## Table of shear modulus, longitudinal speed of sound and Poisson's ratio: crystals that contain cadmium

Calculated with CHGNet 0.3.0 in the chgnet package: shear modulus, longitudinal speed of sound and Poisson's ratio of 21 crystals that contain cadmium.

| crystal | structure | shear modulus (GPa) | longitudinal speed of sound (km/s) | Poisson's ratio |
|---|---|---|---|---|
| BaCd2Sb2 | P-3m1 | 0.65 | 1.646 | 0.48 |
| ZnCd3Te4 | P-43m | 2.96 | 2.629 | 0.46 |
| Mg2Cd3Te5 | I-4m2 | 3.60 | 2.942 | 0.45 |
| BaCd2As2 | P-3m1 | 4.15 | 2.552 | 0.44 |
| Mg2Cd3Se5 | I-4m2 | 7.19 | 3.595 | 0.43 |
| Cd2SeS | P-4m2 | 7.72 | 3.423 | 0.42 |
| CdNiO2 | R-3m | 21.27 | 4.461 | 0.41 |
| MgCd2CuO4 | R3m | 18.86 | 4.681 | 0.40 |
| ZnCd3S4 | P-43m | 10.87 | 3.889 | 0.40 |
| CdCo2O3 | Cm | 18.36 | 4.504 | 0.40 |
| ZnCdCo4O8 | F-43m | 27.22 | 5.052 | 0.40 |
| CdCoO2 | P4/mmm | 37.64 | 5.487 | 0.39 |
| Mg2Cd3S5 | I-4m2 | 11.85 | 4.248 | 0.39 |
| ZnCd5O6 | P31m | 21.16 | 4.334 | 0.39 |
| La2CdNiO6 | R-3 | 32.16 | 5.000 | 0.39 |
| ZnCdNi4O8 | I-4m2 | 26.93 | 4.957 | 0.38 |
| CdCO3 | R-3c | 21.91 | 4.818 | 0.38 |
| CdSe | zinc blende | 13.63 | 3.584 | 0.38 |
| BaCd2P2 | P-3m1 | 10.18 | 3.000 | 0.37 |
| MgCdW2O8 | P2 | 31.88 | 4.583 | 0.36 |
| Ti2CdNiO6 | R3 | 43.77 | 5.906 | 0.35 |

Of all entries, Ti2CdNiO6 shows the highest shear modulus (43.77 GPa) and BaCd2Sb2 the lowest (0.65 GPa). Mostly, the longitudinal speed of sound is higher in crystals whose shear modulus is higher. CdNiO2 and MgCd2CuO4 go against this. CdNiO2 has the higher shear modulus (21.27 GPa against 18.86 GPa), yet its longitudinal speed of sound is lower: 4.461 km/s against 4.681 km/s. The same break shows for ZnCd5O6 against CdCo2O3. With the higher shear modulus, 21.16 GPa against 18.36 GPa, ZnCd5O6 still has a longitudinal speed of sound that is lower, 4.334 km/s against 4.504 km/s. Split the table into the 11 crystals that contain oxygen and the rest. The mean shear modulus is 27.38 GPa in the first group and 7.28 GPa in the second. Mg2Cd3S5 11.85 GPa, Mg2Cd3Se5 7.19 GPa, Mg2Cd3Te5 3.60 GPa. Down the group, the shear modulus falls at each step.